Values of band gaps in crystals that contain silicon

For 14 crystals that contain silicon, the band gaps given below were calculated with HSE06@PBE using GPAW. The calculations start from structures that had already been relaxed with PBEsol. Unlike the other columns, the mean atomic mass derives from the formula rather than from the calculations.

\begin{tabular}{lrrr}
\hline
crystal & structure & band gap (eV) & mean atomic mass (u) \\
\hline
Cd2SiGeO6 & R-3 & 3.579 & 42 \\
SiGe2SnO8 & Imm2 & 3.661 & 35 \\
BeSiAs2 & I-42d & 1.617 & 47 \\
Si2Ge & P-3m1 & 1.130 & 43 \\
Li2CdSiSe4 & I-4 & 3.376 & 59 \\
ZnSiO3 & R-3 & 5.963 & 28 \\
Mg2SiO4 & Pnma & 6.627 & 20 \\
HfSiGe2O8 & Immm & 4.183 & 40 \\
BaGaSiH & P3m1 & 0.883 & 59 \\
Si2SnO6 & C2/c & 5.155 & 30 \\
SiGe5N8 & Cc & 4.208 & 36 \\
SnSiO4 & I4\_1/a & 3.903 & 35 \\
TaSi2BiO8 & I-4m2 & 3.048 & 48 \\
ZrSi5N8 & Pm & 4.102 & 25 \\
\hline
\end{tabular}

Crystals with a larger band gap generally have a lower mean atomic mass. Take Li2CdSiSe4 and Si2Ge. The band gap of Li2CdSiSe4 is larger, 3.376 eV against 1.130 eV, but its mean atomic mass, 59 u, is higher than that of Si2Ge, 43 u. Mg2SiO4 shows the largest band gap in the table (6.627 eV), while BaGaSiH shows the smallest band gap (0.883 eV).